### Table of maximum shift of a host atom, outward shift of the neighbours and density of states near the Fermi level for point defects in crystals that contain scandium

We calculated the maximum shift of a host atom, outward shift of the neighbours and density of states near the Fermi level of 7 point defects in crystals that contain scandium with PBE. The runs were done in Quantum ESPRESSO. The table shows the results.

| crystal | crystal structure | defect | max. shift of a host atom (Å) | mean outward shift of neighbours (Å) | DOS within 0.4 eV of the Fermi level (states/eV per atom) |
|---|---|---|---|---|---|
| LiScSn | half-Heusler | Sn-on-Sc antisite, cell of 24 atoms | 0.11 | -0.11 | 0.291 |
| ScCo2 | cubic Laves | Co vacancy, cell of 23 atoms | 0.03 | -0.02 | 1.120 |
| ScZr | P3m1 | Zr-on-Sc antisite (site 3 of 5), cell of 40 atoms | 0.02 | -0.01 | 1.369 |
| ScNi2Si2 | I4/mmm | Sc vacancy, cell of 24 atoms | 0.05 | 0.00 | 0.673 |
| ScRuP | P-62m | P vacancy (next to 3 Ru and 6 Sc), cell of 26 atoms | 0.19 | 0.00 | 0.501 |
| ScAu3 | P6_3/mmc | Au-on-Sc antisite, cell of 24 atoms | 0.06 | 0.02 | 0.483 |
| ScN | rock salt | N vacancy, cell of 31 atoms | 0.08 | 0.08 | 0.138 |

The density of states near the Fermi level and the maximum shift of a host atom tend to move in opposite directions. A higher density of states near the Fermi level mostly goes with a smaller maximum shift of a host atom. The P vacancy in ScRuP is an exception. Its density of states near the Fermi level is higher than that of the N vacancy in ScN (0.501 states/eV per atom against 0.138 states/eV per atom). But its maximum shift of a host atom is larger: 0.19 Å against 0.08 Å. The density of states near the Fermi level is highest for the Zr-on-Sc antisite in ScZr (1.369 states/eV per atom) and lowest for the N vacancy in ScN (0.138 states/eV per atom).